A table of mean nearest-neighbour distance and surface energy for films that contain palladium

Using MEAM as implemented in LAMMPS 22 Jul 2025, we computed the mean nearest-neighbour distance and surface energy of 8 films that contain palladium, and the table shows them side by side.

```
crystal,crystal structure,film,mean nearest-neighbour distance (Å),surface energy (J/m²)
Ti2Pd(100),I4/mmm,4.6 Å,2.7005,2.816
Ti2Pd3(001),Cmcm,9.3 Å,2.6568,2.054
FePd(10-10),NiAs type,7.0 Å,2.6167,1.812
Ni5Pd(001),P2/m,6.1 Å,2.5191,1.637
CoPd(10-10),R-3m,6.2 Å,2.5037,2.006
Ni2Pd(100),Immm,6.6 Å,2.4971,1.821
NiPd(11-20),WC type,5.4 Å,2.4646,1.587
Ni4Pd(10-11),R-3m,6.7 Å,2.4615,1.786
```

As a rule, though not without exceptions, the mean nearest-neighbour distance is larger where the surface energy is higher. CoPd(10-10) and FePd(10-10) do not fit the pattern. The surface energy of CoPd(10-10), 2.006 J/m², is higher than that of FePd(10-10), 1.812 J/m², but its mean nearest-neighbour distance is smaller: 2.5037 Å versus 2.6167 Å. NiPd(11-20) has the lowest surface energy in the set, 1.587 J/m², while that of Ti2Pd(100) is the highest, at 2.816 J/m².